Below are 17 point defects in crystals that contain copper with their density of states near the Fermi level and change in volume per atom, each calculated with r2SCAN+rVV10 using the unnamed plane-wave code.

```
crystal	crystal structure	defect	DOS within 0.4 eV of the Fermi level (states/eV per atom)	change in volume (%)
Cu3AsS4	I-42m	Bi-doped, cell of 32 atoms	0.331	2.94
Cu	fcc	6.25% V	0.378	2.33
CoNiCu2	Cm	Ir-doped, cell of 24 atoms	0.699	1.62
CuPd2Sn	P4/mmm	25% Pb	0.377	1.40
AlCuPt2	P4/mmm	Ag-doped, cell of 32 atoms	0.205	1.32
NiCuPd4Sn2	Pmmm	Zn-doped, cell of 32 atoms	0.425	1.12
Al3NiCuPt	R3m	Fe-doped, cell of 24 atoms	0.457	0.81
NiCuPdSn	Pmmm	12.5% Ag	0.424	0.64
CuAu	P4/mmm	Zn-doped, cell of 32 atoms	0.273	0.41
SrCu2O3	Cmmm	N-doped, cell of 36 atoms	0.323	0.17
Al7Cu	P2/m	Ga-doped, cell of 32 atoms	0.359	0.10
CuPt7	Fm-3m	Pd-doped, cell of 32 atoms	1.106	-0.13
TiAlCu2	Heusler	Ni-doped, cell of 32 atoms	0.386	-0.45
Al3Cu2	P-3m1	Ni-doped, cell of 30 atoms	0.231	-0.58
ZnAlCu12Bi2	P-6m2	25% Pb	0.292	-0.63
Al8NiCuMo2	P4/mmm	Si-doped, cell of 24 atoms	0.179	-0.89
Ti2Cu	I4/mmm	20% Ni	0.656	-1.04
```

The highest density of states near the Fermi level belongs to Pd-doped CuPt7, the lowest to Si-doped Al8NiCuMo2. Across these entries, change in volume per atom and density of states near the Fermi level vary without a clear connection. The density of states near the Fermi level averages 0.589 states/eV per atom over the 3 crystals that contain platinum and 0.381 states/eV per atom over all others.